Table of crystals of space group P6_3/mmc with computed mean nearest-neighbour distance and maximum atomic spin moment

We computed mean nearest-neighbour distance and maximum atomic spin moment with PBEsol in VASP for 9 crystals of space group P6_3/mmc, and the table gives the results. The formula alone gives the mean atomic mass, so that column does not depend on the calculations.

<table>
<tr><th>crystal</th><th>mean atomic mass (u)</th><th>mean nearest-neighbour distance (Å)</th><th>max. spin moment of an atom (μB)</th></tr>
<tr><td>V3Ge</td><td>56</td><td>2.5699</td><td>0.032</td></tr>
<tr><td>SrMnO3</td><td>38</td><td>2.0481</td><td>2.637</td></tr>
<tr><td>FeNiGe</td><td>62</td><td>2.3784</td><td>2.075</td></tr>
<tr><td>MnPtGe</td><td>108</td><td>2.5586</td><td>3.352</td></tr>
<tr><td>MnSbO3</td><td>45</td><td>1.9923</td><td>3.599</td></tr>
<tr><td>ScMnO3</td><td>30</td><td>1.9503</td><td>3.404</td></tr>
<tr><td>CrNiGe</td><td>61</td><td>2.4055</td><td>1.709</td></tr>
<tr><td>CrGe</td><td>62</td><td>2.3737</td><td>2.084</td></tr>
<tr><td>YCrGe3</td><td>72</td><td>2.5550</td><td>1.445</td></tr>
</table>

For most of these crystals, a larger mean nearest-neighbour distance goes along with a smaller maximum atomic spin moment. Look at MnPtGe and FeNiGe to see that the rule is not strict: MnPtGe has a larger mean nearest-neighbour distance (2.5586 Å against 2.3784 Å), but a larger maximum atomic spin moment (3.352 μB against 2.075 μB). Looking at the maximum atomic spin moment, MnSbO3 sits at the top with 3.599 μB, while V3Ge is at the bottom with 0.032 μB. Among the crystals that contain manganese, 4 in number, the mean maximum atomic spin moment is 3.248 μB. For the other crystals it is 1.469 μB.